# Computed maximum atomic spin moment and gap between filled and empty levels across point defects in crystals that contain fluorine

Here we compare maximum atomic spin moment and gap between filled and empty levels for 14 point defects in crystals that contain fluorine. The values come from calculations with PBEsol, run in Quantum ESPRESSO 7.5.

```
crystal   crystal structure                                                                 defect  max. spin moment of an atom (μB)  gap between filled and empty levels (eV)
Mn3NiF8                P2/m                             Mn vacancy (site 2 of 2), cell of 23 atoms                              3.82                                      0.00
Mg3ZnF8                C2/m                                                               16.7% Na                              0.22                                      0.00
Rb2NiF6               Fm-3m                                                                4.17% O                              0.63                                      0.00
InF3                   R-3c   Mg-doped, −1.5% biaxial strain in the (0001) plane, cell of 32 atoms                              0.14                                      0.00
NiPtF6                  R-3                                    Pt-on-Ni antisite, cell of 32 atoms                              1.57                                      0.00
PdF4                 I4_1md                                             Co-doped, cell of 30 atoms                              0.62                                      0.00
BaPbF6                 R-3m  F vacancy, +1.6% biaxial strain in the (0001) plane, cell of 23 atoms                              0.14                                      0.20
NaCoF4                 Cmmm                                                                12.5% O                              2.72                                      0.32
Tl2SiF6               Fm-3m                                             Hg-doped, cell of 36 atoms                              0.46                                      0.38
MnNi3F8                P2/m                              F vacancy (site 4 of 4), cell of 23 atoms                              4.00                                      0.40
GaF3                   R-3c                                                                16.7% S                              0.55                                      0.65
Mg3Br4F2             I4/mmm                                             Se-doped, cell of 36 atoms                              0.47                                      0.81
Li2MnF5                C2/c                                             Pt-doped, cell of 32 atoms                              3.14                                      0.96
NaBF4                  Cmcm                              F vacancy (site 1 of 2), cell of 35 atoms                              0.14                                      1.70
```

No clear link between maximum atomic spin moment and gap between filled and empty levels appears here. A mean maximum atomic spin moment of 3.65 μB holds for the 3 crystals that contain manganese. The remaining crystals average 0.70 μB.